Computed defect formation energy and outward shift of the neighbours for a set of point defects in crystals that contain nitrogen

For 16 point defects in crystals that contain nitrogen, the defect formation energy and outward shift of the neighbours were calculated with PBE in VASP 6.6.1. The results follow.

```
crystal	crystal structure	defect	defect formation energy (eV)	mean outward shift of neighbours (Å)
Ti3CN2	P-3m1	C-on-N antisite, cell of 24 atoms	1.550	-0.01
Ta2N	P-31m	N vacancy (site 2 of 2), cell of 26 atoms	0.402	0.00
In3AsPN	P3m1	N vacancy, cell of 23 atoms	-0.145	0.02
ScAlN2	P3m1	Sc vacancy, cell of 35 atoms	9.572	0.04
ZrNbN2	P-6m2	Zr-on-Nb antisite, cell of 36 atoms	-1.125	0.04
Al3Ga2InN6	P3m1	Ga-on-Al antisite (site 1 of 3), cell of 36 atoms	1.799	0.06
Y3Sc2AlN6	P3m1	Y-on-Sc antisite (site 2 of 2), cell of 36 atoms	0.571	0.06
Sc5InN6	C2/m	N vacancy (next to 6 Sc), cell of 23 atoms	3.685	0.07
TiMoN2	P-6m2	Ti vacancy, cell of 35 atoms	2.352	0.08
TiWN2	Cm	Ti vacancy (site 1 of 2), cell of 23 atoms	3.275	0.09
Sc6GaIn2N9	P-31m	N vacancy (site 2 of 3), cell of 35 atoms	3.692	0.10
InAlN2	P3m1	N vacancy (site 1 of 8), cell of 47 atoms	4.379	0.11
ScInN2	R-3m	In vacancy, cell of 31 atoms	4.296	0.12
ScAl2InN4	P2/m	In-on-Al antisite (site 1 of 2), cell of 32 atoms	3.802	0.13
Si5GeN8	R-3m	Si vacancy (4-fold site), cell of 27 atoms	9.621	0.20
YAlIn2N4	P3m1	In vacancy (site 2 of 2), +1.5% biaxial strain in the (0001) plane, cell of 31 atoms	5.716	0.26
```

At the two ends of the range in outward shift of the neighbours stand the In vacancy in YAlIn2N4, with 0.26 Å, and the C-on-N antisite in Ti3CN2, with −0.01 Å. Crystals with a larger outward shift of the neighbours tend to have a higher defect formation energy as well.

Compare the Ti vacancy in TiWN2 and the Sc vacancy in ScAlN2. The outward shift of the neighbours is larger for the Ti vacancy in TiWN2 (0.09 Å) than for the Sc vacancy in ScAlN2 (0.04 Å), while the defect formation energy is lower for the Ti vacancy in TiWN2 (3.275 eV) than for the Sc vacancy in ScAlN2 (9.572 eV). The same holds for the Zr-on-Nb antisite in ZrNbN2 relative to the C-on-N antisite in Ti3CN2. At 0.04 Å, its outward shift of the neighbours is larger than the −0.01 Å of the C-on-N antisite in Ti3CN2, yet its defect formation energy, −1.125 eV, is lower than the 1.550 eV of the C-on-N antisite in Ti3CN2. The energies refer to neutral defects, with the pure elements as the source and sink of atoms.